Calculated maximum gap near the Fermi level and outward shift of the neighbours of selenium vacancies

Calculated values of maximum gap near the Fermi level and outward shift of the neighbours are reported here for 8 selenium vacancies. All calculations used r2SCAN+rVV10 as implemented in VASP.

```
crystal      crystal structure                                      defect  max. gap near the Fermi level (eV)  mean outward shift of neighbours (Å)
W4TeSe7                   P3m1  Se vacancy (site 6 of 7), cell of 35 atoms                                 0.5                                  -0.1
W2Mo2Te5Se3               P3m1  Se vacancy (site 3 of 3), cell of 35 atoms                                 0.4                                  -0.1
W2TeSe3                   P3m1  Se vacancy (site 3 of 6), cell of 35 atoms                                 0.2                                  -0.1
GeSe                      Pnma                Se vacancy, cell of 31 atoms                                 0.7                                  -0.5
MoSeS                    P-6m2                Se vacancy, cell of 23 atoms                                 0.4                                   0.0
Ge7SnSe7S                   Pm  Se vacancy (site 4 of 7), cell of 31 atoms                                 0.8                                   0.1
WSeS                    P6_3mc                Se vacancy, cell of 23 atoms                                 0.5                                  -0.1
Mo4Te5Se3                   Pm  Se vacancy (site 2 of 3), cell of 23 atoms                                 0.2                                  -0.1
```

In this table, maximum gap near the Fermi level and outward shift of the neighbours appear unrelated. Averaged over the 4 entries that contain tellurium, the maximum gap near the Fermi level is 0.3 eV, compared with 0.6 eV for the rest.